**Calculated density of states near the Fermi level, density and lattice parameter a of crystals of space group P3m1 that contain palladium**

Calculations with r2SCAN in VASP 6.6.1 were made for 8 crystals of space group P3m1 that contain palladium, and the density of states near the Fermi level, density and lattice parameter a obtained from them are listed below.

| crystal | DOS within 0.2 eV of the Fermi level (states/eV per atom) | density (g/cm³) | a (Å) |
|---|---|---|---|
| PdPtPI | 0.800 | 9.48 | 3.652 |
| CoPd2W2Si4 | 0.581 | 9.17 | 3.469 |
| Au3PdSn | 0.400 | 13.79 | 4.482 |
| PdPtBiI | 0.306 | 11.22 | 4.346 |
| AgAu3Pd | 0.304 | 13.92 | 4.474 |
| V3Pd3Pt2Ge2 | 0.811 | 9.62 | 4.050 |
| InAu2Pd | 0.358 | 14.04 | 3.106 |
| CoNiPdSi6 | 0.168 | 5.30 | 3.826 |

Among the crystals of the table, Au3PdSn had the largest lattice parameter a, at 4.482 Å, and InAu2Pd the smallest, at 3.106 Å. Between the density and the lattice parameter a, no clear relation could be made out for these crystals.